Films with (11-20) faces: work function and net spin moment per atom

The table lists work function and net spin moment per atom for 6 films with (11-20) faces, calculated with vdW-DF-cx in SIESTA. Before these calculations, each structure was relaxed with PBEsol.

```
crystal          crystal structure   film  work function (eV)  net moment per atom (μB)
CoNiRu(11-20)                 P3m1  3.8 Å               4.101                      0.78
CoRh(11-20)                WC type  7.9 Å               4.232                      1.18
CrAgS2(11-20)                  R3m  3.5 Å               4.886                      0.75
NiPt(11-20)                WC type  5.4 Å               5.052                      0.53
CrAgTeSe(11-20)                R3m  8.6 Å               5.147                      0.75
Mn2ZnO6(11-20)               P-31m  9.6 Å               6.377                      0.44
```

Of all entries, CoRh(11-20) has the largest net spin moment per atom (1.18 μB) and Mn2ZnO6(11-20) the smallest (0.44 μB). Crystals with a larger work function mostly have a smaller net spin moment per atom. Against this tendency, the work function of CoRh(11-20) exceeds that of CoNiRu(11-20) (4.232 eV against 4.101 eV), while its net spin moment per atom is larger: 1.18 μB against 0.78 μB.